**Films that contain potassium: surface energy and mean nearest-neighbour distance**

Each row gives one of 10 films that contain potassium, with the surface energy and mean nearest-neighbour distance calculated with PET-OMAD-S in UPET 0.3.1.

```json
[
  {"crystal": "K2SiF6(110)", "crystal structure": "Fm-3m", "film": "8.6 Å", "surface energy (J/m²)": 0.174, "mean nearest-neighbour distance (Å)": 1.941},
  {"crystal": "KTlCl2(10-10)", "crystal structure": "P-3m1", "film": "7.5 Å", "surface energy (J/m²)": 0.143, "mean nearest-neighbour distance (Å)": 2.968},
  {"crystal": "KLiZnS2(100)", "crystal structure": "I-4m2", "film": "5.9 Å", "surface energy (J/m²)": 0.696, "mean nearest-neighbour distance (Å)": 2.437},
  {"crystal": "KInS2(110)", "crystal structure": "I-42d", "film": "5.1 Å", "surface energy (J/m²)": 0.177, "mean nearest-neighbour distance (Å)": 2.619},
  {"crystal": "KHgS(001)", "crystal structure": "C2/m", "film": "14.2 Å", "surface energy (J/m²)": 0.156, "mean nearest-neighbour distance (Å)": 2.808},
  {"crystal": "KAuS(100)", "crystal structure": "Cmcm", "film": "6.3 Å", "surface energy (J/m²)": 0.164, "mean nearest-neighbour distance (Å)": 2.579},
  {"crystal": "K5Ca2Bi3(100)", "crystal structure": "I4/mmm", "film": "8.5 Å", "surface energy (J/m²)": 0.322, "mean nearest-neighbour distance (Å)": 3.395},
  {"crystal": "KAgTe(100)", "crystal structure": "P4/nmm", "film": "7.1 Å", "surface energy (J/m²)": 0.284, "mean nearest-neighbour distance (Å)": 2.959},
  {"crystal": "KHg2(110)", "crystal structure": "Imma", "film": "6.5 Å", "surface energy (J/m²)": 0.317, "mean nearest-neighbour distance (Å)": 3.139},
  {"crystal": "KCl(001)", "crystal structure": "rock salt", "film": "9.4 Å", "surface energy (J/m²)": 0.129, "mean nearest-neighbour distance (Å)": 3.099}
]
```

No clear link between the mean nearest-neighbour distance and the surface energy appears in these data. At 0.696 J/m², the surface energy of KLiZnS2(100) is the highest in the table. That of KCl(001), at 0.129 J/m², is the lowest.